Debye temperature and longitudinal speed of sound across crystals of space group Cm that contain phosphorus

Here we collect 15 crystals of space group Cm that contain phosphorus. For each, the Debye temperature and longitudinal speed of sound were calculated with PET-OMat-S, using UPET 0.3.1.

```
crystal       elastic Debye temperature (K)  longitudinal speed of sound (km/s)
B5P4N                                  1002                               10.79
Al5As2P3                                460                                6.83
Al4In2P5N                               395                                6.07
Zn3Al3AsP2S3                            410                                6.05
Al5GaAs4P2                              405                                6.03
Al2GaIn2P5                              386                                5.82
TaNbAsP                                 423                                5.80
Al3Ga2As3P2                             392                                5.78
AlIn2BP4                                385                                5.74
Ga8SbP7                                 376                                5.44
Al4In2As5P                              330                                5.14
Ga5InAs5P                               307                                4.62
Al2Ga3Sb3AsP                            297                                4.62
K4Na2Al2AsP3                            294                                4.42
K4Na2Al2As3P                            261                                4.01
```

Among these crystals, B5P4N has the highest Debye temperature, at 1002 K, and K4Na2Al2As3P the lowest Debye temperature, at 261 K. There is a general tendency for the Debye temperature to be higher in crystals whose longitudinal speed of sound is higher. An exception appears with Al4In2P5N and TaNbAsP. The Debye temperature of Al4In2P5N is lower (395 K, against 423 K for TaNbAsP), even though Al4In2P5N has the higher longitudinal speed of sound (6.07 km/s, against 5.80 km/s). If we separate out the 11 crystals that contain aluminium, their Debye temperature averages 365 K. For the rest, the average is 527 K.